This table covers maximum zone-centre phonon frequency without LO shift and volume per atom for 10 crystals of space group P6_3/mmc. The numbers come from calculations. They were run in SIESTA 5.4.2 with PBEsol.

<table>
<tr><th>crystal</th><th>max. phonon at Γ, no LO shift (cm⁻¹)</th><th>volume per atom (Å³)</th></tr>
<tr><td>AlCuO2</td><td>842.6</td><td>9.969</td></tr>
<tr><td>InCuO2</td><td>704.1</td><td>13.770</td></tr>
<tr><td>ZrBeSi</td><td>666.6</td><td>14.258</td></tr>
<tr><td>Nb2SnC</td><td>659.2</td><td>15.672</td></tr>
<tr><td>Nb2PbC</td><td>656.3</td><td>16.287</td></tr>
<tr><td>Al</td><td>327.3</td><td>16.341</td></tr>
<tr><td>SrCuP</td><td>288.4</td><td>20.242</td></tr>
<tr><td>Ag</td><td>192.0</td><td>16.821</td></tr>
<tr><td>PbTe</td><td>113.5</td><td>42.123</td></tr>
<tr><td>In</td><td>108.1</td><td>25.742</td></tr>
</table>

The top value of the volume per atom belongs to PbTe: 42.123 Å³. The bottom value belongs to AlCuO2: 9.969 Å³. The volume per atom and the maximum zone-centre phonon frequency without LO shift tend to move in opposite directions. A larger volume per atom usually comes with a lower maximum zone-centre phonon frequency without LO shift. SrCuP and Ag break this trend. SrCuP has the larger volume per atom of the two, 20.242 Å³ against 16.821 Å³. Yet its maximum zone-centre phonon frequency without LO shift is higher: 288.4 cm⁻¹ against 192.0 cm⁻¹.